### Table of minimum optical phonon frequency, maximum zone-centre phonon frequency without LO shift and density for crystals that contain titanium

The table below lists the calculated minimum optical phonon frequency, maximum zone-centre phonon frequency without LO shift and density of 8 crystals that contain titanium, obtained with SevenNet-0 in SevenNet 0.13.0. Unlike the other columns, the mean atomic mass comes from the chemical formula, not from the calculations.

```
crystal           min. optical phonon at Γ (cm⁻¹)  mean atomic mass (u)  max. phonon at Γ, no LO shift (cm⁻¹)  density (g/cm³)
TiGeO4 (Cmmm)                                 113                  30.7                                 744.6              5.0
Ti5Cr2N7 (C2/m)                                82                  31.5                                 634.8              5.6
ZrTiGe2O6 (I4mm)                             -181                  38.0                                 893.6              4.7
TiNbCr2C2 (P4mm)                              124                  44.8                                 724.9              6.8
ZrTiSi2 (Pmn2_1)                              120                  48.8                                 370.7              5.0
HfTi2N3 (I4/mmm)                              106                  52.7                                 555.7              8.4
TiVCo2 (Pmm2)                                  69                  54.2                                 222.1              7.2
TiRuPb2O6 (Pmm2)                               14                  65.9                                 574.9              8.5
```

Reading down the column, TiRuPb2O6 has the highest density, 8.5 g/cm³, and ZrTiGe2O6 the lowest, 4.7 g/cm³. As a rule, though not without exceptions, a higher density goes together with a higher mean atomic mass in this table. Against the tendency, TiGeO4 combines a higher density than ZrTiGe2O6 (5.0 g/cm³ against 4.7 g/cm³) with a mean atomic mass that is lower (30.7 u against 38.0 u). Density is the mean atomic mass divided by the volume per atom. For ZrTiGe2O6 the volume per atom is 13.6 Å³, against 10.3 Å³ for TiGeO4, which is enough to make ZrTiGe2O6 the less dense crystal even though its atoms are heavier.

Any negative value in this table marks an imaginary phonon frequency. From it we conclude that the structure, as given, is not stable.